Listed below are the band gap, density and effective electron mass of 11 crystals that contain oxygen, as calculated using PBEsol+U and the SIESTA 5.4.2 code.

| crystal | structure | band gap (eV) | density (g/cm³) | electron mass (mₑ) |
|---|---|---|---|---|
| Rb3TaO8 | I-42m | 3.071 | 4.8 | 1.3 |
| Sr2ZrTiO6 | P4/mcc | 2.878 | 5.3 | 0.8 |
| SrHfTiPbO6 | F-43m | 2.768 | 7.9 | 0.7 |
| LaYCu2O4 | P2/m | 2.768 | 5.3 | 0.7 |
| Ba2SrHfTi2O9 | Cmmm | 2.385 | 6.6 | 0.6 |
| MgTiO3 | R3m | 2.070 | 3.4 | 0.4 |
| CrNiO4 | Pnma | 2.043 | 4.2 | 4.6 |
| Li6HgO4 | P4_2/nmc | 1.932 | 4.5 | 0.5 |
| TaSbO5 | I4mm | 1.387 | 4.8 | 0.8 |
| AuReO4 | I4_1/a | 0.796 | 9.3 | 0.6 |
| TaSbO5 | Amm2 | 0.736 | 6.4 | 0.5 |

The density ranges from 3.4 g/cm³ for MgTiO3 to 9.3 g/cm³ for AuReO4. No clear relation between the effective electron mass and the density is apparent in these data.